Data set: mean nearest-neighbour distance and surface energy of films that contain oxygen

The unnamed code was used with HSE06 to calculate the mean nearest-neighbour distance and surface energy of the 17 films that contain oxygen tabulated below.

| crystal | crystal structure | film | mean nearest-neighbour distance (Å) | surface energy (J/m²) |
|---|---|---|---|---|
| CaO2(010) | C2/c | 5.3 Å | 1.7337 | 1.42 |
| NiMoO4(110) | Cmcm | 4.7 Å | 1.8095 | 0.61 |
| ZnGeO3(10-11) | R-3 | 12.4 Å | 1.8396 | 1.38 |
| NiWO4(010) | P2/c | 16.9 Å | 1.8449 | 0.92 |
| Ag2SeO4(001) | Fddd | 12.5 Å | 1.8507 | 0.28 |
| MgNiO3(0001) | R-3 | 4.5 Å | 1.8521 | 1.05 |
| CuWO4(010) | P2/c | 5.5 Å | 1.8524 | 0.26 |
| TiO2(101) | I4_1/amd | 10.5 Å | 1.8541 | 0.56 |
| ScZrTaO6(100) | P4_2nm | 4.8 Å | 1.9095 | 1.12 |
| Zn2GaNO2(100) | Cmc2_1 | 9.6 Å | 1.9109 | 0.82 |
| GaBiTeO6(11-20) | P312 | 10.4 Å | 1.9257 | 1.04 |
| SrZnO2(010) | Pnma | 5.0 Å | 1.9977 | 1.46 |
| CdSnO3(11-20) | R3c | 5.5 Å | 2.0444 | 1.03 |
| Ca2PtO4(100) | Pbam | 8.6 Å | 2.0748 | 1.98 |
| Sr2ScBiO6(11-20) | R-3 | 5.8 Å | 2.0781 | 1.01 |
| Ba3ZnN2O(110) | P4/mmm | 5.7 Å | 2.2323 | 0.29 |
| Sr3SiO(100) | Pnma | 10.6 Å | 2.6306 | 0.60 |

There is no discernible trend connecting surface energy with mean nearest-neighbour distance in this set. Sr3SiO(100) has the largest mean nearest-neighbour distance of all entries, at 2.6306 Å. At the other end is CaO2(010), with 1.7337 Å.